Listed are 9 point defects in crystals that contain tin. For each, change in volume per atom, maximum gap near the Fermi level and distance to the site's neighbours were calculated with PBE+D3(BJ), using VASP 6.6.1.

```
crystal   crystal structure                                                              defect  change in volume (%)  max. gap near the Fermi level (eV)  mean distance to neighbours (Å)
HfSnS4                P-3m1                                           N-doped, cell of 24 atoms                −3.078                               0.935                            2.061
SnO                  Pmn2_1                    12.5% F, −0.5% biaxial strain in the (010) plane                −0.487                               1.139                            2.380
ZnSnSe2                 R3m                                                            14.3% Al                −0.192                               0.525                            2.371
ZrSnS4                 P3m1                                                            6.25% Sb                 0.835                               0.322                            2.995
SnS2                 P6_3mc                                          Se-doped, cell of 24 atoms                 1.008                               0.994                            2.689
PtSnS4                 P2/m                  12.5% As, −2.25% biaxial strain in the (001) plane                 1.628                               0.232                            2.646
ZrSnSe3S               P3m1  Br-doped, −1% biaxial strain in the (0001) plane, cell of 24 atoms                 0.355                               0.245                            2.805
Sn3Se2S4              P-3m1                                                             12.5% I                 2.571                               0.667                            3.035
TiSnS4                P-3m1                                          Ta-doped, cell of 24 atoms                −0.059                               0.280                            2.472
```

The largest value of change in volume per atom belongs to Sn3Se2S4 with 12.5% I (2.571 %), the smallest to N-doped HfSnS4 (−3.078 %). A larger change in volume per atom mostly goes with a larger distance to the site's neighbours. PtSnS4 with 12.5% As departs from the tendency relative to ZrSnS4 with 6.25% Sb: change in volume per atom 1.628 % against 0.835 %, distance to the site's neighbours 2.646 Å against 2.995 Å. Its distance to the site's neighbours is thus smaller although its change in volume per atom is larger.